Listed below are 15 crystals of two elements with their elastic constant C11 and volume per atom, as calculated with PBE in Quantum ESPRESSO.

| crystal | structure | C11 (GPa) | volume per atom (Å³) |
|---|---|---|---|
| PbTe | rock salt | 104.87 | 35.331 |
| HgSe | wurtzite | 61.67 | 30.775 |
| CdS | wurtzite | 77.38 | 26.161 |
| InSe | rock salt | 61.77 | 25.923 |
| ZnTe | rock salt | 93.74 | 23.904 |
| ZnSe | wurtzite | 94.53 | 23.524 |
| NaCl | rock salt | 47.18 | 23.168 |
| InP | rock salt | 148.24 | 21.181 |
| ScAs | rock salt | 192.43 | 20.633 |
| YN | rock salt | 314.84 | 14.754 |
| Al3Rh | Cu3Au type | 202.92 | 14.543 |
| OsSi | P2_13 | 249.29 | 13.711 |
| Ni3Pt | Cu3Au type | 286.46 | 12.196 |
| TiO | Pm-3m | 282.34 | 11.325 |
| VC | rock salt | 644.61 | 8.976 |

No crystal in the table exceeded VC in elastic constant C11, which came to 644.61 GPa, and none fell below NaCl, at 47.18 GPa. The table showed a tendency for crystals of larger volume per atom to have a lower elastic constant C11. Not every crystal followed this tendency. PbTe, with a volume per atom of 35.331 Å³, had a larger volume per atom than NaCl (23.168 Å³), yet its elastic constant C11 of 104.87 GPa was higher than the 47.18 GPa of NaCl.